# Maximum gap near the Fermi level and distance to the site's neighbours for a set of cadmium-doped crystals

This section collects maximum gap near the Fermi level and distance to the site's neighbours for 6 cadmium-doped crystals. The values are results of r2SCAN+rVV10 calculations carried out with VASP.

| crystal | crystal structure | defect | max. gap near the Fermi level (eV) | mean distance to neighbours (Å) |
|---|---|---|---|---|
| LiAlO2 | R-3m | Cd-doped, cell of 64 atoms | 5.403 | 2.2946 |
| CrCl3 | R-3 | Cd-doped, cell of 32 atoms | 2.316 | 2.5845 |
| ZrS2 | CdI2 type | Cd-doped, cell of 27 atoms | 1.177 | 2.6873 |
| SnSe2 | CdI2 type | Cd-doped, cell of 27 atoms | 0.622 | 2.7770 |
| BiSb3Se6 | R3m | Cd-doped, cell of 30 atoms | 0.284 | 2.8761 |
| ScBi2SbTe6 | – | Cd-doped, sheet, cell of 20 atoms | 1.280 | 3.0936 |

Of all entries, Cd-doped BiSb3Se6 shows the smallest maximum gap near the Fermi level, 0.284 eV, and Cd-doped LiAlO2 the largest, 5.403 eV. There is a general tendency for the maximum gap near the Fermi level to be smaller in crystals whose distance to the site's neighbours is larger. An exception is found in Cd-doped ScBi2SbTe6 and Cd-doped SnSe2. The distance to the site's neighbours is 3.0936 Å for Cd-doped ScBi2SbTe6 and 2.7770 Å for Cd-doped SnSe2, so Cd-doped ScBi2SbTe6 has the larger distance to the site's neighbours, while its maximum gap near the Fermi level, 1.280 eV, is larger than that of Cd-doped SnSe2, 0.622 eV.